### Sulfur-doped crystals and their computed maximum gap near the Fermi level and substitution energy

The table below lists maximum gap near the Fermi level and substitution energy for 7 sulfur-doped crystals, all calculated with r2SCAN in VASP.

| crystal | crystal structure | defect | max. gap near the Fermi level (eV) | substitution energy (eV) |
|---|---|---|---|---|
| SiC | R3m | S-doped, cell of 70 atoms | 2.3 | 4.3 |
| In2Ge2O7 | Fd-3m | S-doped, cell of 44 atoms | 1.3 | 4.1 |
| ZrCoSb | half-Heusler | S-doped, cell of 24 atoms | 1.2 | 1.2 |
| YSc5N6 | P2/m | S-doped, cell of 24 atoms | 0.3 | 0.9 |
| ZnSnAs2 | I-42d | S-doped, cell of 32 atoms | 0.2 | 0.2 |
| In2AsP | Cm | S-doped, cell of 24 atoms | 0.2 | 0.0 |
| Sr3Si2Sb4 | C2/c | S-doped, cell of 36 atoms | 0.8 | -1.1 |

The maximum gap near the Fermi level and the substitution energy move in the same direction for most of these crystals, with a larger maximum gap near the Fermi level generally meaning a higher substitution energy. Look at S-doped Sr3Si2Sb4 and S-doped ZnSnAs2 to see that the rule is not strict: S-doped Sr3Si2Sb4 has a larger maximum gap near the Fermi level (0.8 eV against 0.2 eV), but a lower substitution energy (-1.1 eV against 0.2 eV). Defect energies here are for neutral defects, with atoms taken from or given to the pure elements.